Calculations with SevenNet-0 in SevenNet supply the formation energy, mean nearest-neighbour distance and shear modulus of 14 crystals that contain oxygen, and the table collects the results.

```
crystal       structure  formation energy (eV/atom)  mean nearest-neighbour distance (Å)  shear modulus (GPa)
SrLi2MgP2O8         P-3                      -2.666                                1.738                   47
YInSiGeO7            P1                      -2.460                                1.787                   47
LiTaO3             Cmcm                      -2.602                                1.922                   20
Al3InSn2O8           Cm                      -2.161                                1.925                   30
LuAlO3              R3m                      -3.334                                1.937                   82
Cu5HgSbO6         P-31c                      -0.636                                1.977                   20
Y4TaNb2SbO16         C2                      -2.985                                1.988                   58
Mg2Zn5O7             Cm                      -1.805                                1.997                   40
LaAlO3             Imma                      -3.344                                2.030                   89
Ca3Cu2HgO6         P2/m                      -1.661                                2.080                   42
BaSrHfTiO6         Pmm2                      -3.278                                2.132                   81
Na2NbSbO6         Fm-3m                      -2.001                                2.155                   96
Ba2SrTi3O9        P-3m1                      -3.141                                2.165                   98
ZnCdSn2O4        P4/mmm                      -0.884                                2.411                   24
```

Crystals with a higher shear modulus tend to have a lower formation energy, although this is a tendency rather than a strict rule. A counterexample is provided by Ca3Cu2HgO6, whose shear modulus of 42 GPa is higher than the 20 GPa of LiTaO3, while its formation energy (-1.661 eV/atom) is nevertheless higher than the -2.602 eV/atom of LiTaO3. The 3 crystals that contain strontium have a mean shear modulus of 75 GPa, compared with 50 GPa for the remaining ones.

These calculations cannot tell us whether each of the crystals can be made, and some of them have so far existed only on paper.